Computed mean nearest-neighbour distance, Young's modulus and longitudinal speed of sound of crystals of three elements

The mean nearest-neighbour distance, Young's modulus and longitudinal speed of sound in the following table are calculated values. They were obtained with r2SCAN in VASP 6.6.1 for 13 crystals of three elements.

```
crystal          structure  mean nearest-neighbour distance (Å)  Young's modulus (GPa)  longitudinal speed of sound (km/s)
CsPbI3                Cmcm                               3.3750                   16.9                                2.14
GdNiBi        half-Heusler                               2.8127                  127.4                                3.83
Mg3GaAs              Pm-3m                               2.6860                   51.7                                4.85
Al3SbAs2              Cmcm                               2.6195                   85.6                                5.02
SiGe4Sn3             P-43m                               2.5246                   99.4                                4.66
CaTlF3    cubic perovskite                               2.4102                   69.9                                4.09
AgGaS2               P-4m2                               2.3602                   60.1                                4.59
ScInN2                R-3m                               2.2780                  291.1                                7.40
Sc4InN5               Immm                               2.2426                  361.5                                8.88
Ta2VN3                 R32                               2.1688                  603.7                                7.43
Sc3AlN4               C2/m                               2.1664                  385.1                               10.12
Al2PN                P-4m2                               2.0607                  183.2                                9.04
MgSb2O6            P-42_1m                               1.9342                  229.9                                7.09
```

The Young's modulus and the longitudinal speed of sound tend to move together in this table, although not every pair of crystals follows the pattern. Not every pair fits. Take GdNiBi (Young's modulus 127.4 GPa, longitudinal speed of sound 3.83 km/s) and Mg3GaAs (Young's modulus 51.7 GPa, longitudinal speed of sound 4.85 km/s): GdNiBi has the higher Young's modulus, yet its longitudinal speed of sound is lower. The tendency is broken once more by ScInN2 and Al2PN. Although the Young's modulus of ScInN2 is higher (291.1 GPa against 183.2 GPa), the longitudinal speed of sound of ScInN2 is lower, with 7.40 km/s against 9.04 km/s. Among the crystals in the table, 5 contain nitrogen. Their mean Young's modulus is 364.9 GPa, compared with 92.6 GPa for all others. Of all crystals in the table, Ta2VN3 has the highest Young's modulus (603.7 GPa), and CsPbI3 has the lowest Young's modulus (16.9 GPa).